### Table of band gap and shear modulus for crystals of space group P6_3/mmc that contain antimony

In the following table, 7 crystals of space group P6_3/mmc that contain antimony are compared by their band gap and shear modulus, as calculated with PBE in VASP 6.6.1.

```
crystal,band gap (eV),shear modulus (GPa)
K3Sb,0.4,6.24
NaHgSb,0.0,8.40
CsHgSb,0.0,10.90
ScSb,0.0,11.32
Na3Sb,0.4,12.10
Li3Sb,0.5,24.07
LiBeSb,0.9,25.18
```

- The highest shear modulus belongs to LiBeSb (25.18 GPa), the lowest to K3Sb (6.24 GPa).
- There is a general tendency for the band gap to be larger when the shear modulus is higher.
- Against this tendency, the band gap of ScSb is smaller than that of K3Sb, 0.0 eV as opposed to 0.4 eV, even though ScSb has the higher shear modulus of the two (11.32 GPa as opposed to 6.24 GPa).